**Calculated mean nearest-neighbour distance, density, formation energy and band gap for crystals of space group F-43m**

VASP 6.6.1 was used with PW91 to calculate mean nearest-neighbour distance, density, formation energy and band gap. The calculations cover 6 crystals of space group F-43m. The table below gives the results. Densities from PW91 are usually slightly too low. This is because PW91 usually gives slightly larger volumes than measured.

```
crystal   mean nearest-neighbour distance (Å)  density (g/cm³)  formation energy (eV/atom)  band gap (eV)
CaLiPb2                                3.3521             6.61                     -0.2776            0.0
CaLiSn2                                3.2565             4.44                     -0.2927            0.0
CaLiZn2                                2.9269             3.82                     -0.1652            0.0
Mg2SeS                                 2.5035             2.66                     -1.3717            2.7
VMnCr4O8                               1.9886             4.86                     -1.8580            0.0
SrCaOsH6                               1.9353             5.19                     -0.6018            2.5
```

Of all crystals in the table, CaLiPb2 has the largest mean nearest-neighbour distance, with 3.3521 Å. SrCaOsH6 has the smallest, with 1.9353 Å. In this table, a larger mean nearest-neighbour distance tends to go with a higher formation energy. The tendency has exceptions. Compare CaLiPb2 with CaLiZn2. The mean nearest-neighbour distance is 3.3521 Å for CaLiPb2 and 2.9269 Å for CaLiZn2, so it is larger for CaLiPb2. The formation energy is -0.2776 eV/atom for CaLiPb2 and -0.1652 eV/atom for CaLiZn2, which is lower for CaLiPb2.